The unnamed code was used with HSEsol to calculate the gap between filled and empty levels and maximum atomic spin moment of 8 point defects in crystals that contain zinc. The table gives the results. The structures used here come from an earlier relaxation with r2SCAN.

\begin{tabular}{lrrrr}
\hline
crystal & crystal structure & defect & gap between filled and empty levels (eV) & max. spin moment of an atom (μB) \\
\hline
MgZn3F8 & Immm & F vacancy (site 1 of 3), cell of 35 atoms & 1.028 & 0.0 \\
K2MgZnF6 & Fm-3m & 25\% Tl & 1.324 & 0.2 \\
TiZnO3 & R-3 & Zn vacancy, cell of 39 atoms & 0.000 & 0.3 \\
InGaZnO4 & R3m & Hg-doped, cell of 28 atoms & 0.952 & 0.3 \\
MgZn7O8 & Amm2 & Zn vacancy (site 2 of 4), cell of 31 atoms & 0.221 & 0.4 \\
Mg2ZnCdO4 & P4/mmm & N-doped, cell of 32 atoms & 0.745 & 0.5 \\
MgZnO2 & Pmc2\_1 & Mg vacancy, cell of 31 atoms & 0.455 & 0.5 \\
Zn2CdHgS4 & P3m1 & Mn-doped, cell of 32 atoms & 1.670 & 4.3 \\
\hline
\end{tabular}

Here the maximum atomic spin moment does not follow the gap between filled and empty levels in any clear pattern. Averaged over the 5 crystals that contain magnesium, the maximum atomic spin moment is 0.3 μB. Averaged over the others, it is 1.6 μB. The maximum atomic spin moment is largest for Mn-doped Zn2CdHgS4 and smallest for the F vacancy in MgZn3F8. The values are 4.3 μB and 0.0 μB.